For 8 crystals of three elements, we calculate the elastic constant C11, band gap and Poisson's ratio with PBE, running the calculations in VASP, and collect the results in the table below.

| crystal | structure | C11 (GPa) | band gap (eV) | Poisson's ratio |
|---|---|---|---|---|
| CsAu3O2 | P-3m1 | 19.51 | 1.92 | 0.393 |
| CsTlI3 | cubic perovskite | 19.68 | 0.00 | 0.349 |
| PrMgCd2 | Heusler | 66.00 | 0.00 | 0.293 |
| Mg5Se3S2 | I-4m2 | 78.82 | 2.71 | 0.341 |
| YInN2 | P3m1 | 179.42 | 0.58 | 0.344 |
| LiGaC | P6_3/mmc | 255.35 | 1.09 | 0.262 |
| CaTa2O6 | Fm-3m | 456.17 | 2.10 | 0.275 |
| HfMoN2 | P-3m1 | 469.94 | 0.00 | 0.228 |

Where the Poisson's ratio is higher, the elastic constant C11 tends to be lower. The trend does not hold for YInN2 and PrMgCd2. The Poisson's ratio of YInN2 (0.344) exceeds that of PrMgCd2 (0.293), while the elastic constant C11 of YInN2 (179.42 GPa) is higher than the 66.00 GPa of PrMgCd2. Between CsAu3O2, at 19.51 GPa, and HfMoN2, at 469.94 GPa, lie the elastic constants C11 of all the other crystals.